Computed band gap and volume per atom of selected crystals that contain boron

Table contents: band gap and volume per atom of 10 crystals that contain boron, from PBEsol calculations performed with ABINIT 10.8.3.

```json
[
  {"crystal": "VAlB (Cmcm)", "band gap (eV)": 0.0, "volume per atom (Å³)": 10.81},
  {"crystal": "Mo5SiB2 (I4/mcm)", "band gap (eV)": 0.0, "volume per atom (Å³)": 12.42},
  {"crystal": "AlB3As2P2 (R3m)", "band gap (eV)": 0.0, "volume per atom (Å³)": 14.30},
  {"crystal": "Ti5SiB2 (I4/mcm)", "band gap (eV)": 0.0, "volume per atom (Å³)": 13.12},
  {"crystal": "CrB (I4_1/amd)", "band gap (eV)": 0.0, "volume per atom (Å³)": 8.13},
  {"crystal": "TiB2 (P6/mmm)", "band gap (eV)": 0.0, "volume per atom (Å³)": 8.38},
  {"crystal": "ZrB12 (Fm-3m)", "band gap (eV)": 0.0, "volume per atom (Å³)": 7.69},
  {"crystal": "BP (rock salt)", "band gap (eV)": 0.0, "volume per atom (Å³)": 9.91},
  {"crystal": "InBN2 (Pmn2_1)", "band gap (eV)": 1.1, "volume per atom (Å³)": 9.81},
  {"crystal": "ScBN2 (R3m)", "band gap (eV)": 2.5, "volume per atom (Å³)": 9.78}
]
```

Among the listed crystals, volume per atom is largest for AlB3As2P2 (14.30 Å³) and smallest for ZrB12 (7.69 Å³). The data give no consistent trend linking volume per atom to band gap.

Calculations with PBEsol tend to give band gaps smaller than experiment.